**Potassium-doped crystals and their calculated distance to the site's neighbours and change in volume per atom**

This table gathers calculated values of the distance to the site's neighbours and change in volume per atom for 10 potassium-doped crystals. All of them come from PBE calculations run in VASP 6.6.1.

```json
[
  {"crystal": "SrHfO3", "crystal structure": "Imma", "defect": "K-doped, cell of 30 atoms", "mean distance to neighbours (Å)": 2.8529, "change in volume (%)": 0.813},
  {"crystal": "RbBi2", "crystal structure": "cubic Laves", "defect": "K-doped, cell of 24 atoms", "mean distance to neighbours (Å)": 4.0428, "change in volume (%)": -0.393},
  {"crystal": "BaSrNb2O6", "crystal structure": "Fm-3m", "defect": "K-doped, cell of 40 atoms", "mean distance to neighbours (Å)": 2.9449, "change in volume (%)": -0.375},
  {"crystal": "Sr2ZrSnO6", "crystal structure": "I4/m", "defect": "K-doped, cell of 30 atoms", "mean distance to neighbours (Å)": 2.8712, "change in volume (%)": 0.874},
  {"crystal": "NaMo3Se3", "crystal structure": "P6_3/m", "defect": "K-doped, cell of 28 atoms", "mean distance to neighbours (Å)": 3.5183, "change in volume (%)": 2.979},
  {"crystal": "Ba2TiNbO6", "crystal structure": "P4/mmm", "defect": "K-doped, cell of 30 atoms", "mean distance to neighbours (Å)": 2.8985, "change in volume (%)": -0.628},
  {"crystal": "BaCaAl8", "crystal structure": "Cmmm", "defect": "K-doped, cell of 40 atoms", "mean distance to neighbours (Å)": 3.4930, "change in volume (%)": -0.524},
  {"crystal": "CsHF2", "crystal structure": "I4/mcm", "defect": "K-doped, cell of 32 atoms", "mean distance to neighbours (Å)": 2.9442, "change in volume (%)": -3.252},
  {"crystal": "Ba2ZrHfO6", "crystal structure": "Fm-3m", "defect": "K-doped, cell of 40 atoms", "mean distance to neighbours (Å)": 3.0292, "change in volume (%)": -0.173},
  {"crystal": "RbCu4S3", "crystal structure": "P4/mmm", "defect": "K-doped, cell of 32 atoms", "mean distance to neighbours (Å)": 3.6920, "change in volume (%)": -0.864}
]
```

Among all entries, K-doped RbBi2 shows the largest distance to the site's neighbours and K-doped SrHfO3 the smallest distance to the site's neighbours, with values of 4.0428 Å and 2.8529 Å respectively. The distance to the site's neighbours gives little indication of the change in volume per atom here, since the two do not follow each other in any clear way. A similar distance to the site's neighbours, 2.9449 Å for K-doped BaSrNb2O6 and 2.9442 Å for K-doped CsHF2, does not lead to a similar change in volume per atom here: the values are -0.375 % and -3.252 %. Averaged over the 5 crystals that contain oxygen, the distance to the site's neighbours is 2.9193 Å. For the rest of the table the mean is 3.5381 Å.